# Results for films with (0001) faces: mean nearest-neighbour distance and surface energy

We calculated mean nearest-neighbour distance and surface energy for 9 films with (0001) faces. All values come from SevenNet-0+D3(BJ) calculations carried out in SevenNet.

```
crystal       crystal structure    film  mean nearest-neighbour distance (Å)  surface energy (J/m²)
Gd2O3(0001)               P-3m1  17.5 Å                                 2.31                   1.14
SiO2(0001)               P3_221   5.5 Å                                 1.58                   2.45
GeO2(0001)               P3_221   5.7 Å                                 1.71                   1.76
GaInO3(0001)                R-3   9.4 Å                                 2.00                   1.32
Al2O3(0001)                R-3c   6.5 Å                                 1.78                   1.95
In2O3(0001)                R-3c  14.5 Å                                 2.11                   1.28
Ga2O3(0001)                R-3c   9.0 Å                                 1.89                   1.19
SnO2(0001)               P3_121   6.3 Å                                 1.97                   1.14
Si3N4(0001)              P6_3/m   7.3 Å                                 1.67                   3.04
```

Of all the entries, Gd2O3(0001) reaches the largest mean nearest-neighbour distance and SiO2(0001) the smallest, with 2.31 Å and 1.58 Å respectively. As a rule, though not without exceptions, the mean nearest-neighbour distance is smaller for crystals whose surface energy is higher.

A departure from this pattern is seen for GaInO3(0001) and Ga2O3(0001). Their surface energies are 1.32 J/m² and 1.19 J/m², so GaInO3(0001) has the higher surface energy, but the mean nearest-neighbour distances are 2.00 Å and 1.89 Å, so the mean nearest-neighbour distance of GaInO3(0001) is larger. The comparison of In2O3(0001) with SnO2(0001) also runs against the tendency. The surface energy of In2O3(0001) is higher (1.28 J/m² versus 1.14 J/m²), but its mean nearest-neighbour distance is larger (2.11 Å versus 1.97 Å).